Below are 11 point defects in crystals that contain oxygen with their maximum shift of a host atom, outward shift of the neighbours and defect formation energy. Each value was calculated in MACE 0.3.16 with MACE-MPA-0.

| crystal | crystal structure | defect | max. shift of a host atom (Å) | mean outward shift of neighbours (Å) | defect formation energy (eV) |
|---|---|---|---|---|---|
| LuNbO4 | P2/c | Lu vacancy, cell of 23 atoms | 0.87 | 0.3 | 13.08 |
| LuGaIn2O6 | R3 | Ga vacancy, cell of 39 atoms | 0.23 | 0.2 | 8.56 |
| KLiTa2O6 | R3 | O vacancy (3-fold site), cell of 29 atoms | 0.93 | 0.1 | 5.50 |
| Li2TaSbO6 | R3 | Li vacancy (site 1 of 2), cell of 39 atoms | 0.09 | 0.1 | 3.62 |
| InCu7O4 | P2/m | Cu vacancy (site 4 of 4), cell of 23 atoms | 0.10 | 0.0 | -0.14 |
| Li2SiO3 | Cmc2_1 | Si vacancy, cell of 35 atoms | 0.77 | -0.1 | 10.89 |
| Mg2ZnO3 | Cc | O vacancy (site 3 of 3), cell of 35 atoms | 0.32 | -0.1 | 5.34 |
| AlInCdO4 | Cm | Al-on-In antisite, −1.6% biaxial strain in the (11-20) plane, cell of 28 atoms | 0.22 | -0.2 | -2.76 |
| Zr2HfSiO8 | I-4 | Si-on-Zr antisite (4-fold site), cell of 24 atoms | 0.36 | -0.4 | 2.94 |
| Ca2GeO4 | P2_1/c | O vacancy (site 4 of 4), cell of 27 atoms | 0.44 | -0.4 | 3.81 |
| MgTiAl2O6 | P-3m1 | O vacancy (next to 1 Al), cell of 39 atoms | 0.47 | -0.5 | 5.68 |

The O vacancy in KLiTa2O6 has the largest maximum shift of a host atom in the table, 0.93 Å. The Li vacancy in Li2TaSbO6 has the smallest maximum shift of a host atom, 0.09 Å. As a rule of thumb, a larger maximum shift of a host atom comes with a higher defect formation energy in this table. Some crystals do not follow it. The trend does not hold for the O vacancy in Ca2GeO4 and the Ga vacancy in LuGaIn2O6. Maximum shift of a host atom: 0.44 Å for the O vacancy in Ca2GeO4, 0.23 Å for the Ga vacancy in LuGaIn2O6. Defect formation energy: 3.81 eV for the O vacancy in Ca2GeO4, 8.56 eV for the Ga vacancy in LuGaIn2O6. So the O vacancy in Ca2GeO4 has the larger maximum shift of a host atom, but its defect formation energy is lower. Likewise, the O vacancy in KLiTa2O6 has a larger maximum shift of a host atom than the Si vacancy in Li2SiO3, 0.93 Å against 0.77 Å, but a lower defect formation energy, 5.50 eV against 10.89 eV. Mean maximum shift of a host atom: 0.18 Å for the 3 crystals that contain indium, 0.53 Å for the others.

Defect energies refer to neutral defects. Any atom added or removed comes from or goes to its pure element.